Calculated work function, surface energy and mean nearest-neighbour distance of films with (001) faces

Listed below are the work function, surface energy and mean nearest-neighbour distance of 13 films with (001) faces, as calculated in the unnamed plane-wave code with r2SCAN.

| crystal | crystal structure | film | work function (eV) | surface energy (J/m²) | mean nearest-neighbour distance (Å) |
|---|---|---|---|---|---|
| TiN(001) | rock salt | 18.9 Å | 2.77 | 1.50 | 2.0786 |
| YbTe(001) | rock salt | 9.3 Å | 2.84 | 0.43 | 3.0884 |
| SrSi2(001) | P4_132 | 6.6 Å | 3.40 | 0.92 | 2.6248 |
| YSc2N3(001) | Immm | 4.9 Å | 3.52 | 3.50 | 2.2741 |
| Zr2Ag(001) | I4/mmm | 17.9 Å | 3.73 | 2.46 | 3.0038 |
| YP(001) | rock salt | 16.8 Å | 4.04 | 0.81 | 2.8125 |
| Al5Ag(001) | P2/m | 13.9 Å | 4.10 | 0.91 | 2.8157 |
| Ag(001) | fcc | 10.1 Å | 4.14 | 0.99 | 2.8767 |
| Al(001) | fcc | 10.1 Å | 4.41 | 1.11 | 2.8192 |
| Te(001) | Pm-3m | 9.6 Å | 4.48 | 0.17 | 3.0221 |
| AlCo(001) | P2_13 | 6.9 Å | 4.53 | 2.47 | 2.2932 |
| NiSi(001) | Pmmn | 4.7 Å | 4.59 | 1.82 | 2.3167 |
| RhGe(001) | P2_13 | 7.3 Å | 4.60 | 1.25 | 2.4716 |

On the whole, the mean nearest-neighbour distance is smaller where the surface energy is higher. Zr2Ag(001) departs from this tendency: its surface energy is higher than that of SrSi2(001) (2.46 J/m² against 0.92 J/m²), yet its mean nearest-neighbour distance is larger (3.0038 Å against 2.6248 Å). A similar surface energy, 2.46 J/m² for Zr2Ag(001) and 2.47 J/m² for AlCo(001), does not imply a similar mean nearest-neighbour distance: the values are 3.0038 Å and 2.2932 Å.